# The outward shift of the neighbours and defect formation energy of point defects in crystals that contain copper

The table below gives the outward shift of the neighbours and defect formation energy of 12 point defects in crystals that contain copper, calculated with PET-MAD-S 1.6 in UPET 0.3.1.

<table>
<tr><th>crystal</th><th>crystal structure</th><th>defect</th><th>mean outward shift of neighbours (Å)</th><th>defect formation energy (eV)</th></tr>
<tr><td>LiZr4CuS8</td><td>F-43m</td><td>S vacancy (next to 1 Li and 3 Zr), cell of 27 atoms</td><td>0.71</td><td>4.201</td></tr>
<tr><td>Ca3Zn2Cu2P4</td><td>P-3m1</td><td>P vacancy (3-fold site), cell of 32 atoms</td><td>-0.06</td><td>4.136</td></tr>
<tr><td>SrCu2Sb2</td><td>P4/nmm</td><td>Sb vacancy (5-fold site), cell of 29 atoms</td><td>-0.33</td><td>2.796</td></tr>
<tr><td>MgZrCu2C2</td><td>P4/mmm</td><td>Mg-on-Zr antisite, cell of 24 atoms</td><td>0.03</td><td>2.576</td></tr>
<tr><td>Cu3TeS3Cl</td><td>Cm</td><td>Te vacancy, +0.5% biaxial strain in the (11-20) plane, cell of 31 atoms</td><td>-0.20</td><td>2.068</td></tr>
<tr><td>AlGaCu</td><td>half-Heusler</td><td>Ga vacancy, cell of 23 atoms</td><td>-0.01</td><td>1.922</td></tr>
<tr><td>CaCu5</td><td>P6/mmm</td><td>Cu-on-Ca antisite, cell of 36 atoms</td><td>-0.09</td><td>1.254</td></tr>
<tr><td>TiCu</td><td>P4/nmm</td><td>Cu vacancy, −1.5% biaxial strain in the (001) plane, cell of 31 atoms</td><td>-0.04</td><td>1.076</td></tr>
<tr><td>Cu3P</td><td>P-3c1</td><td>Cu-on-P antisite, cell of 24 atoms</td><td>0.03</td><td>0.790</td></tr>
<tr><td>BaCuAs</td><td>P6_3/mmc</td><td>As-on-Cu antisite, cell of 24 atoms</td><td>0.22</td><td>0.106</td></tr>
<tr><td>NbCu2</td><td>cubic Laves</td><td>Nb-on-Cu antisite, cell of 24 atoms</td><td>0.06</td><td>-0.157</td></tr>
<tr><td>Al3Cu</td><td>C2/m</td><td>Cu-on-Al antisite (next to 9 Al and 3 Cu), cell of 48 atoms</td><td>-0.04</td><td>-0.297</td></tr>
</table>

The defect formation energy and the outward shift of the neighbours of these crystals do not follow each other in any clear way. Of all the crystals listed, the S vacancy in LiZr4CuS8 has the largest outward shift of the neighbours (0.71 Å) and the Sb vacancy in SrCu2Sb2 the smallest (-0.33 Å).